We calculated the elastic constant C13 and Debye temperature of 15 crystals that contain aluminium with SevenNet-0 in SevenNet 0.13.0. The results are collected in the table below. The mean atomic mass in the table is not a result of the calculations. It follows directly from the chemical formula.

```
crystal,C13 (GPa),mean atomic mass (u),elastic Debye temperature (K)
TiAl2Ir (I-4m2),150.39,73.5,185
AlInSbAs (P3m1),35.05,84.6,206
Al5CuIr (P-6m2),90.56,55.8,300
Al3CuAs2Se2 (P-4m2),53.25,56.5,303
TaAlCoNi (P4mm),161.20,81.4,319
AlGaBAs3 (P3m1),45.69,55.4,326
Al4Co (R-3m),77.03,33.4,334
Hf5AlSiC3 (R3m),121.00,98.4,347
Al2Co (P-3m1),142.53,37.6,359
GaAlP2 (R3m),53.08,39.7,370
Al2AsP (P3m1),50.22,40.0,409
YbYAl2O6 (P-3m1),122.54,41.2,439
Sc2Al3GaIn2O12 (R3),93.75,33.1,588
Al3InO6 (R3),104.88,29.2,684
ScAlO3 (R3),73.88,24.0,737
```

Of all crystals in the table, ScAlO3 has the highest Debye temperature and TiAl2Ir the lowest. In general, the Debye temperature is lower where the mean atomic mass is higher, although there are exceptions.

Hf5AlSiC3 and Al5CuIr do not follow this tendency. Hf5AlSiC3 has the higher mean atomic mass (98.4 u against 55.8 u), but its Debye temperature is higher (347 K against 300 K). The tendency also fails for YbYAl2O6 and Al4Co. YbYAl2O6 has the higher mean atomic mass of the two (41.2 u and 33.4 u), yet the Debye temperature of YbYAl2O6, 439 K, is higher than the 334 K of Al4Co.